Runs with PW91 in FLEUR give the density of states near the Fermi level and Fermi velocity of 20 crystals of the Cu3Au type shown below. The crystal structures come from an earlier relaxation with PBEsol. The mean atomic mass is not a calculated result. It follows from the formula.

| crystal | mean atomic mass (u) | DOS within 0.2 eV of the Fermi level (states/eV per atom) | mean Fermi velocity (×10⁵ m/s) |
|---|---|---|---|
| Ta3Ag | 162.7 | 1.17 | 3.80 |
| ZnAg3 | 97.2 | 0.27 | 12.40 |
| Pt3Sn | 176.0 | 0.29 | 3.16 |
| Cr3Ge | 57.2 | 1.38 | 2.38 |
| Sc3Zn | 50.1 | 1.38 | 1.78 |
| YIn3 | 108.3 | 0.44 | 7.26 |
| NiCu3 | 62.3 | 0.52 | 4.92 |
| GaFe3 | 59.3 | 0.54 | 2.67 |
| RhRu3 | 101.5 | 0.95 | 6.30 |
| AgW3 | 164.8 | 0.54 | 6.43 |
| NiW3 | 152.6 | 0.77 | 5.50 |
| Ru3Ge | 94.0 | 1.69 | 2.54 |
| FeNi3 | 58.0 | 0.75 | 2.94 |
| Mn3Ge | 59.4 | 1.08 | 1.93 |
| ScPt3 | 157.5 | 0.67 | 3.95 |
| ZnPt3 | 162.7 | 0.85 | 4.50 |
| CoCu3 | 62.4 | 1.00 | 2.30 |
| Co3Ir | 92.3 | 1.56 | 2.93 |
| Fe3Ni | 56.6 | 1.38 | 2.62 |
| NiMo3 | 86.6 | 0.80 | 5.43 |

The density of states near the Fermi level ranges from 0.27 states/eV per atom for ZnAg3 to 1.69 states/eV per atom for Ru3Ge. Across the table, densities of states near the Fermi level and Fermi velocities mostly move in opposite directions. Exceptions exist, among them RhRu3 and Pt3Sn. The density of states near the Fermi level of RhRu3 is higher (0.95 states/eV per atom versus 0.29 states/eV per atom), while its Fermi velocity is higher (6.30 ×10⁵ m/s versus 3.16 ×10⁵ m/s).